Calculated formation energy, mean nearest-neighbour distance and density of crystals that contain sulfur

Using SIESTA at the LDA level, we obtain the formation energy, mean nearest-neighbour distance and density of 8 crystals that contain sulfur, listed in the table.

```
crystal	structure	formation energy (eV/atom)	mean nearest-neighbour distance (Å)	density (g/cm³)
HfSnSe3S	P3m1	-0.9232	2.6356	6.8
NbRe3Se4S4	Pm	-0.6577	2.4264	8.2
BaAlS2F	P4/mmm	-2.3799	2.3777	4.5
Mg2SeS	F-43m	-1.3898	2.4791	2.7
Sb4Te3S3	R3m	-0.2785	2.8779	5.9
ReMoS4	C2/m	-0.8767	2.3746	6.9
NbW3SeS7	P3m1	-1.0964	2.4188	7.4
Bi8Se3S	P3m1	-0.1928	2.9952	9.1
```

Among the crystals, Bi8Se3S reaches the highest density with 9.1 g/cm³, while Mg2SeS shows the lowest density with 2.7 g/cm³. Sorting by density, we find that the formation energy mostly rises along with it. NbW3SeS7 departs from this tendency. Its density is higher than that of Sb4Te3S3 (7.4 g/cm³ against 5.9 g/cm³), but its formation energy is lower (−1.0964 eV/atom against −0.2785 eV/atom).